### Density of states near the Fermi level, mean nearest-neighbour distance, formation energy and density of crystals that contain tin

All values in the table are calculated results: the density of states near the Fermi level, mean nearest-neighbour distance, formation energy and density of 8 crystals that contain tin, obtained with vdW-DF-C09 in SIESTA 5.4.2.

| crystal | DOS within 0.2 eV of the Fermi level (states/eV per atom) | mean nearest-neighbour distance (Å) | formation energy (eV/atom) | density (g/cm³) |
|---|---|---|---|---|
| FeSnS3 (R3m) | 0.85 | 2.4165 | -0.521 | 4.894 |
| Ta3Sn (Pm-3n) | 1.14 | 2.7162 | -0.033 | 14.954 |
| SnSb (rock salt) | 0.44 | 3.0722 | -0.051 | 6.885 |
| TiSn (NiAs type) | 0.65 | 2.8000 | -0.120 | 6.319 |
| AuPdSn8 (C222) | 0.40 | 2.8194 | -0.207 | 8.392 |
| SrNb2SnO6 (P4/mmm) | 0.34 | 2.1774 | -2.702 | 6.178 |
| TaSnSe4 (P2/m) | 0.45 | 2.6271 | -0.572 | 6.931 |
| Cu3Ag3Sn2 (Pmm2) | 0.27 | 2.7490 | 0.058 | 9.604 |

- Most of the time, the crystals whose formation energy is higher are also the ones whose density is higher.
- SnSb and AuPdSn8 depart from this pattern. The formation energy is higher for SnSb (-0.051 eV/atom) than for AuPdSn8 (-0.207 eV/atom), yet the density of SnSb, at 6.885 g/cm³, is lower than the 8.392 g/cm³ found for AuPdSn8.
- Likewise, for TiSn and TaSnSe4 the formation energy is higher for TiSn (-0.120 eV/atom against -0.572 eV/atom), but the density does not go along with it: 6.319 g/cm³ for TiSn is lower than 6.931 g/cm³ for TaSnSe4.